In this experiment the minimum optical phonon frequency and elastic constant C11 of 12 crystals that contain barium were computed with PBEsol, and the unnamed code was used for all runs. The table collects the results.

```
crystal,min. optical phonon at Γ (cm⁻¹),C11 (GPa)
Ba2TiMnSe6 (P-3m1),-43.68,72.6
Ba2FeBiO6 (Fm-3m),56.85,255.3
BaHgS2 (R-3m),59.39,30.1
Ba2Fe2H2Se2O (I4/mmm),69.64,114.2
Ba2SnPbO6 (P4/mmm),73.66,253.2
BaLiP (P-62m),74.18,49.1
Ba2HfNbO6 (P4/mmm),84.86,354.7
BaSrTiNbO6 (F-43m),86.80,344.4
Ba2ScSbO6 (P4/mmm),92.71,286.4
Ba2HfTaO6 (Fm-3m),108.07,359.6
Ba2TiTaO6 (Fm-3m),122.80,333.2
Ba2AlOsO6 (Fm-3m),136.04,267.8
```

The highest minimum optical phonon frequency in this set belongs to Ba2AlOsO6 (136.04 cm⁻¹) and the lowest to Ba2TiMnSe6 (-43.68 cm⁻¹). In most pairs of crystals, the one with the higher elastic constant C11 also has the higher minimum optical phonon frequency. Ba2FeBiO6 and BaLiP go against this tendency: Ba2FeBiO6 has the higher elastic constant C11 (255.3 GPa against 49.1 GPa), yet its minimum optical phonon frequency is lower, 56.85 cm⁻¹ against 74.18 cm⁻¹.

The phonon frequencies are listed in the table below, and any negative entry is to be read as an imaginary frequency. Where such an entry appears, the structure is not stable in the form given.